For 8 films that contain chlorine, the mean nearest-neighbour distance and surface energy were calculated with PET-OMat-S+D3(BJ) using UPET 0.3.1, and the results are collected in the following table.

\begin{tabular}{lrrrr}
\hline
crystal & crystal structure & film & mean nearest-neighbour distance (Å) & surface energy (J/m²) \\
\hline
KCl(110) & rock salt & 6.6 Å & 3.1031 & 0.37 \\
K3Na2Cl5(100) & Immm & 6.2 Å & 2.8774 & 0.41 \\
Hg2P3Cl(001) & C2/c & 3.7 Å & 2.3673 & 0.50 \\
CsCl(110) & rock salt & 12.5 Å & 3.4201 & 0.26 \\
ZnCl2(100) & Pna2\_1 & 9.6 Å & 2.2162 & 0.38 \\
TiBrCl(100) & P4/nmm & 9.2 Å & 2.5899 & 0.29 \\
LiAg3Cl4(100) & C2/m & 6.4 Å & 2.4990 & 0.49 \\
Rb2ICl(110) & P4/mmm & 14.6 Å & 3.4759 & 0.22 \\
\hline
\end{tabular}

The mean nearest-neighbour distance spans from 2.2162 Å for ZnCl2(100) up to 3.4759 Å for Rb2ICl(110). A tendency can be seen for the surface energy to be lower in crystals whose mean nearest-neighbour distance is larger. LiAg3Cl4(100) and ZnCl2(100) run against this tendency: the mean nearest-neighbour distance of LiAg3Cl4(100) is larger (2.4990 Å against 2.2162 Å), yet its surface energy is higher (0.49 J/m² against 0.38 J/m²).